## Calculated band gap, surface energy and ionisation energy: films that contain oxygen

What the table holds is the band gap, surface energy and ionisation energy of 10 films that contain oxygen, and every value comes from an r2SCAN calculation run in VASP.

| crystal | crystal structure | film | band gap (eV) | surface energy (J/m²) | ionisation energy (eV) |
|---|---|---|---|---|---|
| ZrO2(001) | P2_1/c | 5.2 Å | 4.4 | 1.4 | 7.4 |
| ThTi2O6(010) | C2/m | 3.8 Å | 3.8 | 0.9 | 7.3 |
| SiGeO4(100) | Cmmm | 9.2 Å | 3.3 | 1.5 | 8.2 |
| CdSeO4(100) | Pmn2_1 | 13.1 Å | 2.8 | 0.4 | 8.2 |
| GeO2(001) | P4_12_12 | 12.6 Å | 2.7 | 1.7 | 8.3 |
| TiGeO4(100) | I-4m2 | 5.6 Å | 2.6 | 0.9 | 7.0 |
| MgZnO2(010) | Pmc2_1 | 16.8 Å | 2.1 | 1.4 | 5.2 |
| SnO2(001) | Fd-3m | 8.9 Å | 1.6 | 1.0 | 6.5 |
| CaZnO2(11-20) | R-3m | 4.8 Å | 1.4 | 1.6 | 4.0 |
| Ag4WO4(110) | I4/mmm | 9.9 Å | 1.1 | 0.5 | 4.9 |

- If we look down the band gap column, ZrO2(001) has the largest band gap, 4.4 eV, while Ag4WO4(110) has the smallest band gap, 1.1 eV.
- Most of the time, the crystal with the larger band gap is also the one with the higher ionisation energy.
- Not every pair fits. With 4.4 eV, ZrO2(001) has a larger band gap than GeO2(001) (2.7 eV), and still its ionisation energy of 7.4 eV is lower than that of GeO2(001), 8.3 eV.